**Table of band gaps for crystals that contain lead**

For 6 crystals that contain lead, the band gaps were calculated with LDA using GPAW, and the results are collected below. Lattice parameters and atomic positions were fixed at the values from an r2SCAN relaxation. Mean atomic masses follow directly from the formulas and are not calculation results.

\begin{tabular}{lrrr}
\hline
crystal & structure & band gap (eV) & mean atomic mass (u) \\
\hline
RhPb2 & I4/mcm & 0.00 & 172.4 \\
Pb2TeSe & C2/m & 0.53 & 155.2 \\
Pb5Se4S & Immm & 0.32 & 138.4 \\
CsPbBr3 & Pnma & 2.66 & 116.0 \\
Ge2PbS3 & Immm & 0.00 & 74.8 \\
Si4Ge3SnPbC3 & Cm & 0.00 & 57.7 \\
\hline
\end{tabular}

Knowing the mean atomic mass of a crystal here says little about its band gap.